The following table collects density and volume per atom for 7 crystals with the rock-salt structure that contain antimony. These are calculated values, obtained with PBE using VASP. The mean atomic mass follows from the formula alone, so it is not among the calculated results.

```
crystal  density (g/cm³)  volume per atom (Å³)  mean atomic mass (u)
NiSb                8.20                 18.27                    90
SbBr                5.35                 31.32                   101
YSb                 5.85                 29.89                   105
MoSb                8.60                 21.02                   109
SnSb                6.74                 29.62                   120
NdSb                6.74                 32.75                   133
TaSb               11.12                 22.60                   151
```

The volume per atom and the density tend to move in opposite directions: where the volume per atom is larger, the density is mostly lower. The tendency is not without exceptions. Compare TaSb with NiSb: the volume per atom of TaSb, 22.60 Å³, is larger than the 18.27 Å³ of NiSb, and yet the density of TaSb, 11.12 g/cm³, is higher than that of NiSb, 8.20 g/cm³. Density is the mean atomic mass divided by the volume per atom. For TaSb the volume per atom is larger than for NiSb, but the mean atomic mass is also larger, 151 u against 90 u, and this is why TaSb ends up denser. Among the crystals in the table, NdSb has the largest volume per atom (32.75 Å³), and NiSb has the smallest volume per atom (18.27 Å³).